## Sheets that contain selenium and their ionisation energy, band gap and electron affinity

This table lists ionisation energy, band gap and electron affinity for 8 sheets that contain selenium, all calculated with LDA in PySCF. For the structures, we started from ones relaxed with PBE.

```
crystal      ionisation energy (eV)  band gap (eV)  electron affinity (eV)
GeSnSe4                         6.1          0.203                    5.91
GaBi3Te3Se3                     5.7          0.472                    5.23
Bi3SbTe3Se3                     5.7          0.456                    5.20
InBi3Te3Se3                     5.8          0.648                    5.19
HfSe2                           5.9          0.754                    5.14
Pt2SnSe6                        5.6          1.070                    4.50
Sn4Te3Se                        4.6          0.737                    3.84
Ge4Te3Se                        4.6          0.852                    3.77
```

Crystals with a larger electron affinity mostly have a smaller band gap. It doesn't hold for GaBi3Te3Se3 compared with Bi3SbTe3Se3. Its electron affinity is larger (5.23 eV against 5.20 eV), yet its band gap, at 0.472 eV, is larger than that of Bi3SbTe3Se3, at 0.456 eV. The largest band gap in the table belongs to Pt2SnSe6, at 1.070 eV, and the smallest to GeSnSe4, at 0.203 eV.